### Calculated density of states near the Fermi level, c-axis product of resistivity and mean free path and Drude plasma energy for crystals that contain silicon

The values below were calculated, not measured. They cover density of states near the Fermi level, c-axis product of resistivity and mean free path and Drude plasma energy for 6 crystals that contain silicon and were obtained with PBE in VASP. Relaxation of the structures had been done with PBEsol, ahead of the calculations listed here. Unlike the other columns, the mean atomic mass followed directly from the formula.

| crystal | structure | mean atomic mass (u) | DOS within 0.2 eV of the Fermi level (states/eV per atom) | c-axis product of resistivity and mean free path (×10⁻¹⁶ Ω m²) | Drude plasma energy (eV) |
|---|---|---|---|---|---|
| WSi2 | I4/mmm | 80.0 | 0.082 | 40.9 | 2.8 |
| MoSi2 | I4/mmm | 50.7 | 0.085 | 43.3 | 2.4 |
| NiRuSiGe | P4mm | 65.1 | 0.343 | 16.9 | 4.8 |
| TaSiC2 | R3m | 58.3 | 0.382 | 12.6 | 3.8 |
| VSi2 | I4/mmm | 35.7 | 0.401 | 13.3 | 4.8 |
| IrRuSiGe | P4mm | 98.5 | 0.466 | 10.1 | 5.8 |

In most pairs of crystals, the one with the higher density of states near the Fermi level had the smaller c-axis product of resistivity and mean free path. MoSi2 and WSi2 did not fit the tendency. MoSi2 had the higher density of states near the Fermi level, 0.085 states/eV per atom against 0.082 states/eV per atom, and still the larger c-axis product of resistivity and mean free path, 43.3 ×10⁻¹⁶ Ω m² against 40.9 ×10⁻¹⁶ Ω m². The largest c-axis product of resistivity and mean free path was found for MoSi2, at 43.3 ×10⁻¹⁶ Ω m². The smallest c-axis product of resistivity and mean free path was that of IrRuSiGe, at 10.1 ×10⁻¹⁶ Ω m².